Below are band gap, formation energy and volume per atom for 16 crystals that contain strontium. Every value is a calculated result. The calculations used PBE and were run in VASP 6.6.1.

```
crystal,structure,band gap (eV),formation energy (eV/atom),volume per atom (Å³)
Sr3Ti2SnO9,P4/mmm,1.829,-2.82,12.808
SrSiN2,P4/nmm,0.000,-0.85,12.930
Sr2TiSnO6,P4/mbm,1.964,-2.68,12.965
SrHfTiPbO6,I-4,2.560,-2.86,13.181
Sr3TiMoO7,I4mm,0.000,-2.80,13.466
BaSrCa2Nb4O12,I4mm,0.000,-2.81,13.475
Sr4Zr2SnPbO12,P4/m,1.725,-2.64,14.367
SrMg2N2,P-3m1,1.700,-0.71,14.676
SrZrN2,R-3m,0.288,-1.33,14.740
SrTiGa2Pt2,Imm2,0.000,-0.64,20.067
Sr2Cd5Co5,P-6m2,0.000,0.13,20.482
SrAg2As2,I4/mmm,0.000,-0.46,22.750
Sr3CaSi8,R32,0.000,-0.35,23.091
Sr3PbO,Pm-3m,0.000,-1.46,28.297
CsSrICl2,P4mm,4.394,-2.15,43.835
Cs2Ba3Sr3,R3m,0.000,0.15,67.023
```

For Cs2Ba3Sr3, the volume per atom is 67.023 Å³. No other crystal in the table reaches this value. At the other end, Sr3Ti2SnO9 has the smallest volume per atom, 12.808 Å³. Crystals with a higher formation energy mostly have a larger volume per atom as well. The tendency does not hold for every pair. For SrTiGa2Pt2, the formation energy is higher than for CsSrICl2 (−0.64 eV/atom and −2.15 eV/atom), but the volume per atom is smaller (20.067 Å³ and 43.835 Å³).

Volumes from PBE are usually slightly larger than measured. As a result, the densities are slightly too low. Whether each crystal can be made is not determined by calculations of this kind. Some are known only on paper.